## Computed mean nearest-neighbour distance, density of states near the Fermi level and Fermi velocity across crystals of two elements

The calculations used r2SCAN+rVV10 in the unnamed plane-wave code and cover 10 crystals of two elements. For each, the table gives the mean nearest-neighbour distance, density of states near the Fermi level and Fermi velocity.

| crystal | structure | mean nearest-neighbour distance (Å) | DOS within 0.2 eV of the Fermi level (states/eV per atom) | mean Fermi velocity (×10⁵ m/s) |
|---|---|---|---|---|
| YC2 | I4/mmm | 1.68 | 0.2 | 9.7 |
| NiSi2 | fluorite | 2.33 | 0.3 | 6.6 |
| CoSi2 | fluorite | 2.30 | 0.3 | 7.8 |
| CoGe2 | fluorite | 2.42 | 0.4 | 6.4 |
| GaP | rock salt | 2.55 | 0.5 | 8.1 |
| GaAs | rock salt | 2.65 | 0.5 | 9.3 |
| GaSb | rock salt | 2.86 | 0.5 | 11.7 |
| GaBi | rock salt | 2.95 | 0.5 | 12.6 |
| Te2C | CdI2 type | 2.47 | 0.6 | 7.1 |
| Al2Co | antifluorite | 2.43 | 0.6 | 5.9 |

- The mean nearest-neighbour distance is largest for GaBi and smallest for YC2.
- On the whole, the density of states near the Fermi level and the mean nearest-neighbour distance rise together, with a higher density of states near the Fermi level mostly matching a larger mean nearest-neighbour distance.
- A departure from this pattern appears for Te2C and GaSb. The density of states near the Fermi level is higher for Te2C (0.6 states/eV per atom) than for GaSb (0.5 states/eV per atom), yet the mean nearest-neighbour distance is smaller for Te2C (2.47 Å) than for GaSb (2.86 Å).